# Tabulated volume per atom and formation energy of crystals that contain titanium

Calculations with MACE-MPA-0 in MACE 0.3.16 provided the volume per atom and formation energy of 14 crystals that contain titanium, which are listed in the table below. The mean atomic mass requires no calculation, since it is determined by the formula alone.

```
crystal                    mean atomic mass (u)  volume per atom (Å³)  formation energy (eV/atom)
Ti3VSi2Ge2 (Pmmm)                          49.5                  15.0                      −0.388
Ti5Ni4Pt4Ge3 (Pm)                          92.0                  14.6                      −0.592
TiGaO3 (cubic perovskite)                  33.1                  11.9                      −2.059
Ti2CN4 (P-3m1)                             23.4                  10.7                      −0.877
TiTa2NbSi8 (Pmm2)                          60.6                  14.6                      −0.432
ZrTiC2 (Pmmn)                              40.8                  11.8                      −0.801
ZrTi3O8 (P2/m)                             30.2                  11.3                      −3.227
TiAlCuRh (P4mm)                            60.3                  14.0                      −0.564
TiNbO4 (Pca2_1)                            34.1                  11.9                      −2.898
Ti2Bi2O7 (Fd-3m)                           56.9                  12.7                      −2.367
TiCoCuPt (Pmmm)                            91.4                  13.3                      −0.466
Zr2TiWSi4 (Pmm2)                           65.8                  16.5                      −0.412
Ba2CaTi3O9 (Cmmm)                          40.2                  12.7                      −3.217
La2TiZnO6 (R-3)                            48.7                  12.6                      −3.125
```

Of all entries, Zr2TiWSi4 shows the largest volume per atom and Ti2CN4 the smallest, with values of 16.5 Å³ and 10.7 Å³. A crystal with a higher mean atomic mass usually also has a larger volume per atom, with some exceptions. TiCoCuPt and Ti3VSi2Ge2 run against this tendency. TiCoCuPt has the higher mean atomic mass of the two (91.4 u and 49.5 u), while its volume per atom is smaller (13.3 Å³ and 15.0 Å³). The trend also fails for Ti5Ni4Pt4Ge3 relative to Zr2TiWSi4. Although the mean atomic mass of Ti5Ni4Pt4Ge3, at 92.0 u, is higher than the 65.8 u of Zr2TiWSi4, the volume per atom of Ti5Ni4Pt4Ge3 is smaller, with 14.6 Å³ compared with 16.5 Å³. The mean volume per atom is 15.4 Å³ among the 3 crystals that contain silicon and 12.5 Å³ among the others.

The calculations say nothing about whether these crystals can all be made. Some of them exist only on paper.